For 8 crystals that contain iron, the density, formation energy and volume per atom were calculated in the unnamed code at the LDA level and are listed below.

| crystal | structure | density (g/cm³) | formation energy (eV/atom) | volume per atom (Å³) |
|---|---|---|---|---|
| Sr3MgFe2O6 | P4/mmm | 5.479 | −2.42 | 12.5 |
| LaFeAsO | P4/nmm | 7.304 | −2.00 | 16.2 |
| FeO | I-4m2 | 5.850 | −1.06 | 10.2 |
| Fe3OsB8 | Amm2 | 7.934 | −0.33 | 7.7 |
| FeCu3Se4 | P-43m | 6.120 | −0.18 | 19.1 |
| Fe2NiPt | Cmmm | 12.836 | −0.07 | 11.8 |
| FeCo2Pt | C2/m | 13.210 | 0.00 | 11.6 |
| MnFe3NiPt | P3m1 | 11.605 | 0.06 | 11.4 |

Density ranges from 5.479 g/cm³ for Sr3MgFe2O6 up to 13.210 g/cm³ for FeCo2Pt. Where density is higher, formation energy is usually higher too. Against the tendency, LaFeAsO shows a higher density than FeO (7.304 g/cm³ vs. 5.850 g/cm³), while its formation energy is lower (−2.00 eV/atom vs. −1.06 eV/atom).